**Computed values of density and volume per atom for crystals that contain mercury**

For 16 crystals that contain mercury, the density and volume per atom were computed at the PET-OMat-S+D3(BJ) level with UPET 0.3.1. The results are collected in the table. The mean atomic mass is not a result of the calculations but follows directly from the formula.

| crystal | structure | density (g/cm³) | volume per atom (Å³) | mean atomic mass (u) |
|---|---|---|---|---|
| Hg5Te3Se2 | C2 | 7.8 | 32.807 | 154.37 |
| Hg5Te4Se | I-4 | 7.8 | 33.999 | 159.23 |
| Hg4TeSe2S | P-42m | 7.8 | 29.970 | 140.00 |
| HgTe | P6_3mc | 7.7 | 35.174 | 164.09 |
| ZnHg3Se4 | Cm | 7.4 | 27.671 | 122.88 |
| CdHg4Te5 | I-4m2 | 7.3 | 35.087 | 155.28 |
| HgPbSe2 | P-6m2 | 6.9 | 33.852 | 141.43 |
| Hg2SO4 | P2/c | 6.8 | 17.395 | 71.03 |
| CdHgSeS | P3m1 | 6.4 | 27.328 | 106.01 |
| Cd2HgTe2Se | P3m1 | 6.4 | 32.833 | 126.60 |
| Cd3HgTe2SeS | Cm | 6.1 | 30.725 | 113.01 |
| Zn3HgSeS3 | Pm | 5.5 | 21.706 | 71.49 |
| Cd4HgS5 | R3m | 5.3 | 25.343 | 81.05 |
| Cd5HgS6 | Cm | 5.2 | 25.316 | 79.58 |
| MgZn2HgSe2S2 | P1 | 5.2 | 23.258 | 72.21 |
| Mg3HgSe2S2 | Cm | 4.1 | 24.826 | 61.95 |

Where the density is higher, the mean atomic mass is, as a rule, higher too. This tendency is not followed by Hg2SO4 and Cd4HgS5. Although Hg2SO4 has the higher density (6.8 g/cm³ against 5.3 g/cm³), its mean atomic mass is lower (71.03 u against 81.05 u).

Although the atoms of Cd4HgS5 are heavier on average than those of Hg2SO4, the density of Cd4HgS5 is lower. More room is taken up per atom in Cd4HgS5, 25.343 Å³ compared with 17.395 Å³, and density is the mean atomic mass divided by the volume per atom. A mean density of 5.8 g/cm³ is found for the 9 crystals that contain sulfur, compared with 7.3 g/cm³ for the remainder. Although HgPbSe2 and Hg2SO4 have almost equal densities, 6.9 g/cm³ and 6.8 g/cm³, their mean atomic masses are clearly different, at 141.43 u and 71.03 u.